For 15 crystals of space group P-4m2 I computed band gap and mean nearest-neighbour distance at the SCAN level in GPAW. The table gives the values.

| crystal | band gap (eV) | mean nearest-neighbour distance (Å) |
|---|---|---|
| ScAlN2 | 2.52 | 1.967 |
| B2SbAs | 1.03 | 2.143 |
| LaNbO4 | 1.88 | 2.141 |
| RbTiCuN2 | 1.01 | 2.199 |
| AlGa2InAs4 | 0.74 | 2.483 |
| GaBAs2 | 0.66 | 2.214 |
| ZnBeS2 | 3.51 | 2.182 |
| Al2SbP | 0.90 | 2.472 |
| GaAlSb2 | 0.58 | 2.651 |
| Al2BiAs | 0.47 | 2.558 |
| HfSiC2 | 0.00 | 1.994 |
| Al2Ga2SbAs3 | 1.05 | 2.491 |
| Si2GeC | 0.00 | 2.076 |
| Mg2SeS | 3.46 | 2.489 |
| Ga2SbP | 0.41 | 2.468 |

No clear connection between the mean nearest-neighbour distance and the band gap shows up in these results. The mean nearest-neighbour distance hardly separates Al2Ga2SbAs3 from Mg2SeS (2.491 Å against 2.489 Å). The band gap, however, does: 1.05 eV for Al2Ga2SbAs3, 3.46 eV for Mg2SeS. The largest mean nearest-neighbour distance in the table belongs to GaAlSb2 (2.651 Å), the smallest to ScAlN2 (1.967 Å).